## Crystals of space group P3m1: minimum direct gaps

This table gives the minimum direct gaps of 11 crystals of space group P3m1 as calculated with GLLB-SC in GPAW 26.7.0. Before these calculations, the crystal structures had been relaxed with PBE. The column of mean atomic mass comes from the formula, not from the calculations.

```
crystal     minimum direct gap (eV)  mean atomic mass (u)
Ga3AlAs4                       0.85                  67.0
Na3Li3Bi2                      0.96                  63.5
Zn3CdSe2S2                     1.59                  66.3
Cd8SeS7                        1.67                  75.2
Si5Ge                          1.73                  35.5
Zn3SeS2                        2.56                  56.5
MgCd3SeS3                      2.70                  67.1
CdPbS2                         3.11                  95.9
Ba2TeO                         3.51                 104.6
SiC                            4.18                  20.0
Mg8SeS7                        5.06                  31.1
```

- The largest minimum direct gap in this set belongs to Mg8SeS7 (5.06 eV) and the smallest to Ga3AlAs4 (0.85 eV).
- Between the mean atomic mass and the minimum direct gap, no consistent trend can be seen here.
- Close agreement in mean atomic mass between Ga3AlAs4 and MgCd3SeS3, at 67.0 u and 67.1 u, is not matched in minimum direct gap, which comes to 0.85 eV and 2.70 eV respectively.